This table collects calculated volume per atom and formation energy for 12 crystals that contain niobium, obtained with revPBE as implemented in SIESTA. The column of mean atomic mass derives from the chemical formula rather than from the calculations.

```
crystal	structure	volume per atom (Å³)	formation energy (eV/atom)	mean atomic mass (u)
NbMoO5	I4mm	18.81	-2.069	38.41
NbW	CsCl type	17.26	-0.038	138.37
TiNbGe4	F222	16.89	-0.323	71.88
TaNbRu2	P4/mmm	16.30	-0.290	119.00
Ba2TiNbO6	P4/mmm	13.82	-2.967	51.14
KNbO3	cubic perovskite	13.32	-2.433	36.00
TaNbC2	P-6	12.44	-0.156	74.47
Ta2NbC3	P-6	12.38	-0.161	81.81
Ti3NbO8	P6_3mc	12.25	-2.775	30.37
NbVO4	Cmmm	11.34	-2.480	34.64
Ta2NbN3	R32	11.06	-1.204	82.80
NbVN2	P-6m2	9.91	-1.099	42.97
```

On the whole, the formation energy follows the mean atomic mass, with a higher mean atomic mass usually accompanied by a higher formation energy. One case against the tendency: Ba2TiNbO6, with a higher mean atomic mass than KNbO3 (51.14 u against 36.00 u), has a formation energy of -2.967 eV/atom, which is lower than the -2.433 eV/atom of KNbO3.

Taking only the 5 crystals that contain oxygen, the mean formation energy comes to -2.545 eV/atom. The remaining crystals give -0.467 eV/atom. The formation energy ranges from -2.967 eV/atom for Ba2TiNbO6 to -0.038 eV/atom for NbW.